The distance to the site's neighbours, maximum gap near the Fermi level and change in volume per atom of silicon-doped crystals

For 10 silicon-doped crystals, the distance to the site's neighbours, maximum gap near the Fermi level and change in volume per atom were calculated with r2SCAN in the unnamed code, and the results are collected in the following table.

<table>
<tr><th>crystal</th><th>crystal structure</th><th>defect</th><th>mean distance to neighbours (Å)</th><th>max. gap near the Fermi level (eV)</th><th>change in volume (%)</th></tr>
<tr><td>Ca2SnO4</td><td>Pbam</td><td>Si-doped, cell of 28 atoms</td><td>1.884</td><td>3.4</td><td>-3.8</td></tr>
<tr><td>Ba2In2O5</td><td>Ima2</td><td>Si-doped, cell of 36 atoms</td><td>1.992</td><td>1.0</td><td>-2.9</td></tr>
<tr><td>Ge3C5</td><td>P-43m</td><td>Si-doped, cell of 64 atoms</td><td>1.883</td><td>1.3</td><td>-0.4</td></tr>
<tr><td>In3CuP2Te2</td><td>P-4m2</td><td>Si-doped, cell of 32 atoms</td><td>2.554</td><td>0.4</td><td>0.4</td></tr>
<tr><td>Ga2AsP</td><td>Pmn2_1</td><td>Si-doped, cell of 32 atoms</td><td>2.376</td><td>1.4</td><td>0.5</td></tr>
<tr><td>Zn3Al2SnO8</td><td>Cm</td><td>Si-doped, cell of 28 atoms</td><td>1.755</td><td>2.0</td><td>0.5</td></tr>
<tr><td>NiO</td><td>R-3m</td><td>Si-doped, cell of 28 atoms</td><td>1.811</td><td>1.8</td><td>0.5</td></tr>
<tr><td>CdGeP2</td><td>I-42d</td><td>Si-doped, cell of 32 atoms</td><td>2.490</td><td>0.7</td><td>0.6</td></tr>
<tr><td>Al2O3</td><td>R3m</td><td>Si-doped, cell of 35 atoms</td><td>1.886</td><td>4.7</td><td>1.3</td></tr>
<tr><td>Li4HN</td><td>I4_1/a</td><td>Si-doped, cell of 60 atoms</td><td>2.440</td><td>1.0</td><td>5.8</td></tr>
</table>

The largest distance to the site's neighbours in the table is found for Si-doped In3CuP2Te2 (2.554 Å), and the smallest distance to the site's neighbours for Si-doped Zn3Al2SnO8 (1.755 Å). The maximum gap near the Fermi level and the distance to the site's neighbours are broadly related in the opposite sense, a larger maximum gap near the Fermi level usually going with a smaller distance to the site's neighbours. The tendency does not hold for Si-doped Al2O3 and Si-doped NiO. Here Si-doped Al2O3 has the larger maximum gap near the Fermi level (4.7 eV, against 1.8 eV for Si-doped NiO), but its distance to the site's neighbours, 1.886 Å, is larger than the 1.811 Å found for Si-doped NiO. When the 3 crystals that contain phosphorus are taken separately, their distances to the site's neighbours average 2.473 Å. The other crystals average 1.950 Å.